We start with 12 crystals that contain nitrogen. Their minimum direct gaps were calculated with LDA in PySCF 2.15.1, and the table shows the results. Before these calculations, the structures had been relaxed with another method, rev-vdW-DF2. The mean atomic mass in the table is not a calculated result. It follows directly from the chemical formula.

```
crystal,minimum direct gap (eV),mean atomic mass (u)
AlN (P6_3/mmc),2.74,20.5
InBN2 (Pmmn),0.59,38.4
BN (R3m),4.52,12.4
BN (wurtzite),8.18,12.4
BN (rock salt),5.71,12.4
B2PN (P-6m2),0.51,16.7
AlB5N6 (Cm),2.74,13.8
AlBN2 (Pmmn),3.75,16.5
GaN (P-6m2),1.64,41.9
Al3B5N8 (Pmm2),2.90,15.4
Al3B3PN5 (P3m1),0.30,17.9
AlN (P-6m2),1.88,20.5
```

The minimum direct gap runs against the mean atomic mass here. In most pairs of crystals, the one with the higher mean atomic mass has the smaller minimum direct gap. One exception is worth pointing out: GaN has a higher mean atomic mass than Al3B3PN5 (41.9 u against 17.9 u), but its minimum direct gap is larger, 1.64 eV compared with 0.30 eV. Of all the crystals in the table, BN (wurtzite) has the largest minimum direct gap, at 8.18 eV, and Al3B3PN5 the smallest minimum direct gap, at 0.30 eV. Although the mean atomic mass is almost equal for B2PN (16.7 u) and AlBN2 (16.5 u), their minimum direct gap differs clearly, 0.51 eV against 3.75 eV.